Crystals with the wurtzite structure: computed lattice parameter c and shear modulus

The table below lists lattice parameter c and shear modulus for 13 crystals with the wurtzite structure, all calculated with PBE+D3(BJ) in CP2K.

\begin{tabular}{lrr}
\hline
crystal & c (Å) & shear modulus (GPa) \\
\hline
InSb & 7.627 & 19 \\
CdS & 6.796 & 16 \\
AlAs & 6.578 & 40 \\
ZnTe & 7.100 & 22 \\
AlP & 6.315 & 47 \\
ZnSe & 6.586 & 27 \\
InN & 5.774 & 52 \\
CdSe & 7.109 & 13 \\
AlN & 4.973 & 124 \\
ZnS & 6.249 & 32 \\
LiCl & 6.153 & 8 \\
InP & 6.852 & 30 \\
SnC & 5.869 & 91 \\
\hline
\end{tabular}

Sorting by lattice parameter c mostly sorts by shear modulus in reverse: crystals with a larger lattice parameter c generally show a lower shear modulus. InP and LiCl are a case where it does not hold. InP has 6.852 Å for lattice parameter c and LiCl has 6.153 Å, yet the shear modulus of InP is higher, at 30 GPa against 8 GPa. For shear modulus, the range runs from 8 GPa for LiCl up to 124 GPa for AlN.